Films with (100) faces that contain oxygen and their calculated maximum atomic spin moment and band gap

Listed below are the maximum atomic spin moment and band gap of 6 films with (100) faces that contain oxygen, as calculated in VASP with r2SCAN.

\begin{tabular}{lrrrr}
\hline
crystal & crystal structure & film & max. spin moment of an atom (μB) & band gap (eV) \\
\hline
CrO2(100) & P4\_2/mnm & 11.0 Å & 2.4 & 0.000 \\
VO2(100) & P4\_2/mnm & 4.5 Å & 1.1 & 0.000 \\
TiNbO4(100) & I-4m2 & 5.9 Å & 0.5 & 0.000 \\
NbVO4(100) & P-42\_1m & 9.4 Å & 1.8 & 0.545 \\
NbCrO4(100) & I-4m2 & 7.7 Å & 2.9 & 1.338 \\
MnSeO3(100) & Pnma & 12.0 Å & 4.6 & 1.967 \\
\hline
\end{tabular}

In most cases, a larger maximum atomic spin moment is accompanied by a larger band gap. CrO2(100) departs from this tendency: its maximum atomic spin moment is larger than that of NbVO4(100) (2.4 μB against 1.8 μB), yet its band gap is smaller (0.000 eV against 0.545 eV).